# Crystals that contain tin and their minimum direct gaps

For 17 crystals that contain tin I have computed the minimum direct gaps with LDA, using ABINIT. The results are collected in the table below. The crystal structures used here had previously been relaxed with PBE. I have included the mean atomic mass for reference. It is taken from the formula, not computed.

```
crystal           structure  minimum direct gap (eV)  mean atomic mass (u)
HfSnO4                F-43m                     3.59                  60.2
Ti2SnO6                C222                     3.33                  34.5
ZrSnPb2O6               R3m                     2.88                  72.0
HfSnO4               P2_1/m                     2.49                  60.2
Li2MoSnO6                R3                     2.31                  32.5
SnO2                     Cc                     2.03                  50.2
SnO2                 C222_1                     1.93                  50.2
SrTi2SnO6            P4/mmm                     1.71                  39.8
GeSnO3                 C2/c                     1.69                  47.9
SrSnO3     cubic perovskite                     1.68                  50.9
Li4SnS3O             Cmc2_1                     1.55                  28.7
Si4SnC5               I-4m2                     1.19                  29.1
SnC                wurtzite                     0.86                  65.4
SnO2                 rutile                     0.60                  50.2
SnC3                  P-4m2                     0.58                  38.7
Sn3N4                 Fd-3m                     0.21                  58.9
Sn3N4                 I-43d                     0.21                  58.9
```

For these crystals, minimum direct gap and mean atomic mass seem to vary independently of one another. The mean minimum direct gap is 2.15 eV for the 12 crystals that contain oxygen and 0.61 eV for all the others.